Table of electron affinity, minimum direct gap and ionisation energy for films that contain oxygen

The values in this table are calculated electron affinity, minimum direct gap and ionisation energy for 7 films that contain oxygen, obtained with optB88-vdW as implemented in SIESTA 5.4.2. Before these calculations, all structures had been relaxed with r2SCAN.

```
crystal        crystal structure    film  electron affinity (eV)  minimum direct gap (eV)  ionisation energy (eV)
YClO(100)                 P4/nmm   3.9 Å                    2.21                     5.20                    7.38
TaInO4(001)                 P2/c   7.8 Å                    4.06                     2.55                    6.61
Y2O3(0001)                 P-3m1  11.6 Å                    2.20                     4.33                    6.45
TaNO(001)                   C2/m   6.4 Å                    4.19                     1.99                    6.10
MgHf2O5(001)                Cmcm   5.2 Å                    2.11                     3.82                    5.53
MgZnO2(010)               Pmc2_1  16.8 Å                    3.22                     1.84                    5.06
Ba2MgSO6(110)              Fm-3m   5.5 Å                    2.97                     1.48                    4.44
```

Across the table, the ionisation energy tends to be higher in crystals whose minimum direct gap is larger. Compare Y2O3(0001) and TaInO4(001): the minimum direct gap is 4.33 eV for Y2O3(0001) and 2.55 eV for TaInO4(001), while the ionisation energy is 6.45 eV and 6.61 eV. So the crystal with the larger minimum direct gap here has the lower ionisation energy. The largest minimum direct gap in the table belongs to YClO(100), at 5.20 eV, and the smallest to Ba2MgSO6(110), at 1.48 eV.